The table lists maximum zone-centre phonon frequency without LO shift, Young's modulus, Debye temperature and mean nearest-neighbour distance for 10 crystals of three elements. All values were calculated with SevenNet-l3i5 in SevenNet 0.13.0.

```
crystal           max. phonon at Γ, no LO shift (cm⁻¹)  Young's modulus (GPa)  elastic Debye temperature (K)  mean nearest-neighbour distance (Å)
NaEuZn2 (P4/mmm)                                131.05                   26.1                         161.16                               3.2001
HfGeSe4 (I4_1/a)                                217.33                   60.1                         213.09                               2.5677
Co2RuMo (P4/mmm)                                239.26                  236.5                         417.40                               2.5989
Al4CoIr2 (R-3m)                                 317.38                  122.1                         305.64                               2.5419
YScAl4 (Pmma)                                   373.44                   98.8                         410.80                               2.8663
AlNiAg (R3m)                                    379.89                   74.9                         265.56                               2.5062
InSbF6 (R-3)                                    608.94                   15.1                         150.15                               2.0564
TaSi2C3 (Imm2)                                  716.99                  186.4                         484.64                               1.9345
Na2TeO4 (Fddd)                                  769.33                   33.5                         252.41                               1.9882
YTaO4 (Cmc2_1)                                  884.06                  158.6                         423.51                               2.0153
```

Where the maximum zone-centre phonon frequency without LO shift is higher, the mean nearest-neighbour distance is usually smaller. The trend is not followed by YScAl4 and HfGeSe4. The maximum zone-centre phonon frequency without LO shift of YScAl4 is higher (373.44 cm⁻¹, against 217.33 cm⁻¹ for HfGeSe4), while the mean nearest-neighbour distance of YScAl4, at 2.8663 Å, is larger than the 2.5677 Å of HfGeSe4.